### Computed outward shift of the neighbours and defect formation energy of point defects in crystals that contain germanium

The table lists 10 point defects in crystals that contain germanium with their outward shift of the neighbours and defect formation energy. We calculated these values with SevenNet-l3i5+D3(BJ), using SevenNet.

```
crystal       crystal structure                                               defect  mean outward shift of neighbours (Å)  defect formation energy (eV)
HfSiGe4N8                  C2/m  N vacancy (next to 3 Ge and 1 Hf), cell of 27 atoms                                -0.091                          1.51
Zr3GeO8                   I-42m            O vacancy (4-fold site), cell of 23 atoms                                -0.308                          3.85
SiGe5N8                      Pm            N vacancy (site 2 of 8), cell of 27 atoms                                -0.182                          1.91
Si6GeC5                    P31m     C-on-Si antisite (site 1 of 3), cell of 36 atoms                                -0.260                          3.69
SiGe4SnN8                    P1            N vacancy (site 2 of 8), cell of 27 atoms                                -0.126                          2.12
Si5GeN8                      Pm            N vacancy (site 7 of 8), cell of 27 atoms                                -0.145                          2.80
Cs2Ge2Br3Cl3                 Cm           Cl vacancy (1-fold site), cell of 29 atoms                                -0.680                          2.49
SiGeO4                  P-42_1m                         Si vacancy, cell of 23 atoms                                 0.081                         14.84
Ge3N4                     I-43d                          N vacancy, cell of 27 atoms                                -0.170                          1.96
Zr2SiGeO8                   I-4           Zr vacancy (site 1 of 2), cell of 23 atoms                                 0.195                         16.61
```

The outward shift of the neighbours and the defect formation energy show no clear relation in this table. The 7 crystals that contain silicon have a mean outward shift of the neighbours of -0.075 Å. The remaining crystals average -0.386 Å.

Each defect is neutral. Its energy is computed for atoms exchanged with the pure elements.